**Calculated distance to the site's neighbours and change in volume per atom of point defects in crystals that contain tin**

Given below are distance to the site's neighbours and change in volume per atom of 9 point defects in crystals that contain tin, as calculated with AM05 using SIESTA.

```
crystal    crystal structure                      defect  mean distance to neighbours (Å)  change in volume (%)
Si3Ge5Sn2               Imm2                       20% P                             2.33                -3.573
Au5Sn                    R32                       5% Cu                             2.89                -1.347
Sn                  P6_3/mmc                     3.12% P                             2.70                -1.054
SiGe5Sn2                P3m1                       20% P                             2.55                -0.721
Rb2Sn2O3                R-3m                    12.5% Bi                             2.19                -0.273
Cu2ZnSnS4                I-4   Y-doped, cell of 32 atoms                             2.57                 0.797
BaSnO3      cubic perovskite  La-doped, cell of 40 atoms                             2.83                 1.037
SiSn                    P3m1  Bi-doped, cell of 24 atoms                             2.73                 1.395
CuSnPF                P4/mmm                      25% Ag                             2.40                 1.698
```

The largest distance to the site's neighbours is found for Au5Sn with 5% Cu (2.89 Å), the smallest for Rb2Sn2O3 with 12.5% Bi (2.19 Å). The distance to the site's neighbours and the change in volume per atom appear unrelated here.